The following table holds calculated minimum direct gaps for 11 crystals that contain oxygen. The calculations used r2SCAN and were run in GPAW. The crystal structures had been relaxed beforehand with PBEsol. The column of mean atomic mass follows from the chemical formula and was not calculated.

```
crystal,structure,minimum direct gap (eV),mean atomic mass (u)
MgO,wurtzite,4.19,20.15
TiSiO4,Cmmm,1.56,23.32
VAlO4,P-42_1m,1.36,23.65
SnSiO4,I4_1/amd,3.09,35.13
LuScSi2O7,C2,5.46,35.28
YAl2InO6,R32,2.98,35.37
RbLiO,P4/nmm,1.51,36.14
LaYAl2O6,R32,5.20,37.78
ZrO2,rutile,4.16,41.07
LuGa2InO6,P-3m1,2.28,52.52
LuNbO4,P-4m2,2.32,55.31
```

- With 5.46 eV, LuScSi2O7 has the largest minimum direct gap of all, while the minimum direct gap of VAlO4, 1.36 eV, is the smallest in the table.
- No tendency connects the minimum direct gap with the mean atomic mass among these crystals.
- A nearly equal minimum direct gap, 4.19 eV for MgO and 4.16 eV for ZrO2, does not mean a similar mean atomic mass. The values are 20.15 u and 41.07 u.